For 12 crystals of space group P3m1 that contain tin, the volume per atom and density were calculated with PBEsol using VASP, and the results are collected in the following table.

| crystal | volume per atom (Å³) | density (g/cm³) |
|---|---|---|
| Co7Ag2Sn3 | 13.9 | 9.8 |
| Cu2Ag7Sn3 | 18.0 | 9.5 |
| CoCuSnBi | 18.3 | 10.2 |
| ZnCdNiSn | 18.6 | 7.9 |
| Ag2Au7Sn3 | 18.6 | 14.5 |
| CdAu3Sn | 20.7 | 13.2 |
| In2NiSn | 21.5 | 7.9 |
| Cd2SnTeSe2 | 25.1 | 6.9 |
| SiGe4Sn3 | 26.6 | 5.3 |
| Hf2TiSnO8 | 28.1 | 3.2 |
| Si3Sn5 | 28.6 | 4.9 |
| SiGeSn2Pb2 | 32.0 | 6.5 |

Among all entries, the highest density is found for Ag2Au7Sn3 and the lowest density for Hf2TiSnO8, with values of 14.5 g/cm³ and 3.2 g/cm³ respectively. The volume per atom and the density broadly move in opposite directions. Where the volume per atom is larger, the density is usually lower. Comparing Ag2Au7Sn3 with Co7Ag2Sn3 shows a departure from the tendency: Ag2Au7Sn3 has the larger volume per atom (18.6 Å³ versus 13.9 Å³) but the higher density (14.5 g/cm³ versus 9.8 g/cm³). Although the atoms of Ag2Au7Sn3 take up more room than those of Co7Ag2Sn3, Ag2Au7Sn3 is the denser of the two. This is because its mean atomic mass is higher, 162.6 u compared with 82.0 u, and density is mean atomic mass divided by volume per atom.